Here are 13 crystals of space group Pmma with their minimum optical phonon frequency and formation energy. The values were calculated with MACE-MPA-0, using MACE.

```
crystal    min. optical phonon at Γ (cm⁻¹)  formation energy (eV/atom)
PdPt3SiGe                            -99.5                       -0.42
YHfNO2                              -277.8                       -2.65
AlMoN2                               125.9                       -0.59
Mn2Fe2N                               58.4                       -0.14
InAu3O2                              -39.7                       -0.20
CoPt                                  75.7                       -0.08
CoMo                                  62.3                        0.05
TiNbRu2                               38.7                       -0.48
Fe3Co2Rh                             123.5                       -0.04
Fe3Ni2Pt                              78.0                       -0.11
AgAu3Sn4                              17.2                       -0.13
TaVB4                                129.8                       -0.70
SiSn                                  67.9                        0.14
```

I could not find any clear connection between the formation energy and the minimum optical phonon frequency in these crystals. The 3 crystals that contain nitrogen have a mean formation energy of -1.13 eV/atom, the others one of -0.20 eV/atom. When you read the phonon frequencies below, look out for negative values. They stand for imaginary frequencies, and they tell us that the structure is not stable as it is.